Below are the mean nearest-neighbour distance and formation energy of 14 crystals of space group Pmma. The values come from rev-vdW-DF2 calculations done in VASP, not from measurement. Unlike the other columns, the mean atomic mass is simply worked out from the formula.

| crystal | mean atomic mass (u) | mean nearest-neighbour distance (Å) | formation energy (eV/atom) |
|---|---|---|---|
| AlBSb2 | 70.33 | 2.273 | 0.71 |
| AlBAs2 | 46.91 | 2.068 | 0.38 |
| ScBSb2 | 74.82 | 2.416 | 0.24 |
| AlBP2 | 24.93 | 1.970 | 0.12 |
| WMoTe4 | 131.70 | 2.733 | -0.16 |
| VMoTe4 | 109.55 | 2.692 | -0.26 |
| MoSnS4 | 57.15 | 2.444 | -0.47 |
| AlBN2 | 16.45 | 1.542 | -0.92 |
| WMoS4 | 68.01 | 2.411 | -1.01 |
| ZnGeO2 | 42.50 | 2.029 | -1.14 |
| CuSnO3 | 46.05 | 2.052 | -1.17 |
| ZnSnO2 | 54.02 | 2.072 | -1.27 |
| WTeO6 | 50.93 | 1.861 | -1.41 |
| WSnO5 | 54.65 | 1.903 | -1.87 |

In most cases, the crystal with the larger mean nearest-neighbour distance also has the higher mean atomic mass. Against the tendency, the mean atomic mass of AlBAs2 is lower than that of WSnO5 (46.91 u against 54.65 u), even though AlBAs2 has the larger mean nearest-neighbour distance (2.068 Å against 1.903 Å). The largest mean nearest-neighbour distance belongs to WMoTe4, at 2.733 Å. The smallest belongs to AlBN2, at 1.542 Å.